Calculated shear modulus, mean nearest-neighbour distance, maximum zone-centre phonon frequency without LO shift and elastic constant C33 of crystals of space group P6/mmm

Below are calculated values of shear modulus, mean nearest-neighbour distance, maximum zone-centre phonon frequency without LO shift and elastic constant C33 for 11 crystals of space group P6/mmm. All calculations used PET-MAD-S 1.6 in UPET.

```
crystal    shear modulus (GPa)  mean nearest-neighbour distance (Å)  max. phonon at Γ, no LO shift (cm⁻¹)  C33 (GPa)
Cu3W4                    82.08                               2.4982                                   349     489.90
NbB2                    161.48                               2.0091                                   759     282.36
Ti4Al3                   83.28                               2.5595                                   489     209.88
Sc2Nb2Al3                71.31                               2.7251                                   436     207.49
LaZn3Si2                 27.69                               2.6717                                   312     146.14
Sc2Hf2Al3                61.87                               2.8184                                   394     137.57
ThZn2                    34.77                               2.8268                                   171      70.90
YPb2                      9.36                               3.2289                                    91      70.28
SrGa2                    34.73                               2.8013                                   223      69.31
YMg2                     22.71                               3.1337                                   246      51.24
Li2La                     9.58                               3.1310                                   302      42.18
```

The shear modulus is highest for NbB2, at 161.48 GPa, and lowest for YPb2, at 9.36 GPa. The shear modulus and the mean nearest-neighbour distance tend to move in opposite directions. Where the shear modulus is higher, the mean nearest-neighbour distance is mostly smaller. One exception is Sc2Hf2Al3 against LaZn3Si2: Sc2Hf2Al3 has the higher shear modulus (61.87 GPa against 27.69 GPa), yet its mean nearest-neighbour distance is larger (2.8184 Å against 2.6717 Å).